### Maximum atomic spin moment, density of states near the Fermi level, energy above the bulk and mean nearest-neighbour distance of sheets that contain iodine

In this section we look at 7 sheets that contain iodine, whose maximum atomic spin moment, density of states near the Fermi level, energy above the bulk and mean nearest-neighbour distance were calculated with rev-vdW-DF2 in VASP 6.6.1 and are given in the table below.

| crystal | form | max. spin moment of an atom (μB) | DOS within 0.2 eV of the Fermi level (states/eV per atom) | energy above the bulk (J/m²) | mean nearest-neighbour distance (Å) |
|---|---|---|---|---|---|
| Fe2AsI | 3 layers | 2.361 | 0.6 | 0.57 | 2.482 |
| CrPI | single layer | 2.298 | 0.6 | 0.44 | 2.505 |
| CoI2 | single layer | 0.893 | 0.9 | 0.29 | 2.648 |
| CoNiI4 | 2 layers | 1.124 | 0.7 | 0.27 | 2.657 |
| LiFeI4 | 2 layers | 3.413 | 0.9 | 0.26 | 2.770 |
| FeI2 | 3 layers | 3.361 | 1.1 | 0.25 | 2.803 |
| FeCuI4 | 2 layers | 3.415 | 1.0 | 0.25 | 2.731 |

We can see a general tendency here: where the density of states near the Fermi level is higher, the energy above the bulk is mostly lower. CoI2 is one case that doesn't fit. Its density of states near the Fermi level of 0.9 states/eV per atom is higher than the 0.7 states/eV per atom of CoNiI4. Its energy above the bulk of 0.29 J/m² is higher than the 0.27 J/m² of CoNiI4. For the 4 crystals that contain iron, the mean density of states near the Fermi level is 0.9 states/eV per atom, and for all the others it is 0.7 states/eV per atom.